### Table of volume per atom, elastic constant C12 and estimated Vickers hardness for crystals of space group P3m1 that contain antimony

Using the unnamed code and r2SCAN, we calculated the volume per atom, elastic constant C12 and estimated Vickers hardness of 17 crystals of space group P3m1 that contain antimony, and the table that follows lists them for each crystal.

| crystal | volume per atom (Å³) | C12 (GPa) | estimated Vickers hardness (GPa) |
|---|---|---|---|
| AlIn3Sb3N | 28.5 | 51.0 | 2.2 |
| In4SbAs2P | 29.4 | 40.7 | 4.0 |
| In6SbAs5 | 29.6 | 38.1 | 4.0 |
| InAlSb2 | 32.2 | 33.7 | 4.0 |
| GaIn5SbAs5 | 28.6 | 40.6 | 4.1 |
| Al3GaIn2Sb6 | 31.2 | 33.8 | 4.3 |
| GaAlSb2 | 29.1 | 34.9 | 5.0 |
| Al2InSbAs2 | 26.7 | 36.4 | 5.0 |
| Al2SbAs | 26.1 | 41.1 | 5.5 |
| Ga6Sb3As2P | 25.3 | 37.3 | 5.9 |
| Al3SbAs2 | 25.0 | 39.8 | 6.0 |
| Al4SbAs2P | 23.8 | 46.9 | 6.2 |
| Al6SbAs5 | 23.9 | 42.8 | 6.4 |
| Ga4SbAs2P | 23.6 | 43.8 | 6.5 |
| Ga6SbAs5 | 23.7 | 40.3 | 6.5 |
| Al3Ga3SbAs5 | 23.8 | 41.3 | 6.6 |
| GaBSb2 | 23.2 | 39.5 | 7.0 |

Crystals with a larger volume per atom tend to have a lower estimated Vickers hardness. Contrary to this tendency, Al3GaIn2Sb6 has a larger volume per atom than AlIn3Sb3N (31.2 Å³ against 28.5 Å³), while its estimated Vickers hardness is higher (4.3 GPa against 2.2 GPa). The calculations cannot tell us whether each of these crystals can be made, and a few of them exist only on paper.